# Crystals that contain yttrium, calculated bulk modulus and elastic constant C11

For 12 crystals that contain yttrium, the bulk modulus and elastic constant C11 were calculated with optB88-vdW in CP2K. The values are given below.

```
crystal	bulk modulus (GPa)	C11 (GPa)
YScAlN3 (P3m1)	190	347.03
YAlInN3 (P3m1)	174	287.73
YB6 (Pm-3m)	172	454.41
YGaN2 (P-4m2)	127	209.18
YS (rock salt)	100	250.77
YAg (CsCl type)	71	101.37
YAl (CsCl type)	64	80.07
YZn (CsCl type)	62	92.21
YCd (CsCl type)	61	79.59
YIn (CsCl type)	60	67.71
YIn3 (Cu3Au type)	55	84.55
Y2Ge2Te5 (P-3m1)	32	71.16
```

YB6 has the highest elastic constant C11 (454.41 GPa) and YIn the lowest elastic constant C11 (67.71 GPa). Crystals with a higher elastic constant C11 mostly have a higher bulk modulus as well. YIn3 and YCd run against this. YIn3 has the higher elastic constant C11 (84.55 GPa against 79.59 GPa), but its bulk modulus, 55 GPa, is lower than the 61 GPa of YCd. A mean elastic constant C11 of 281.31 GPa is found for the 3 crystals that contain nitrogen, against 142.43 GPa for the rest.